Computed density of states near the Fermi level and substitution energy of point defects in crystals that contain selenium

Calculations with r2SCAN+rVV10 in VASP supply the density of states near the Fermi level and substitution energy of 10 point defects in crystals that contain selenium, and the table collects the results.

```
crystal     crystal structure                      defect  DOS within 0.4 eV of the Fermi level (states/eV per atom)  substitution energy (eV)
Cd2SeS                 P4/nmm  Cl-doped, cell of 32 atoms                                                      0.061                     −0.75
Ge3Sb2Se6                 R3m  Si-doped, cell of 33 atoms                                                      0.127                      0.11
PtSe2               CdI2 type  Ir-doped, cell of 54 atoms                                                      0.165                     −0.02
TaWMo2Se8               P-6m2  Bi-doped, cell of 36 atoms                                                      0.280                      4.44
Hf2Te3Se                 P3m1  Sb-doped, cell of 24 atoms                                                      0.282                      1.53
PtSnSe4                 P-3m1   W-doped, cell of 24 atoms                                                      0.284                      0.75
Nb2WMoSe8                Pmm2  Cl-doped, cell of 24 atoms                                                      0.291                     −1.25
TiSe2               CdI2 type  Pb-doped, cell of 27 atoms                                                      0.294                      4.30
TiMoTe2Se2               P3m1  As-doped, cell of 24 atoms                                                      0.309                      1.69
PdSe2                    Pa-3  Bi-doped, cell of 24 atoms                                                      0.521                     −0.14
```

For this set of crystals, the density of states near the Fermi level and the substitution energy vary largely independently of one another. Bi-doped TaWMo2Se8 and Sb-doped Hf2Te3Se have nearly the same density of states near the Fermi level, 0.280 states/eV per atom and 0.282 states/eV per atom, yet their substitution energy differs clearly, at 4.44 eV and 1.53 eV respectively. These are neutral defects, and their energies are stated for the exchange of atoms with the pure elements.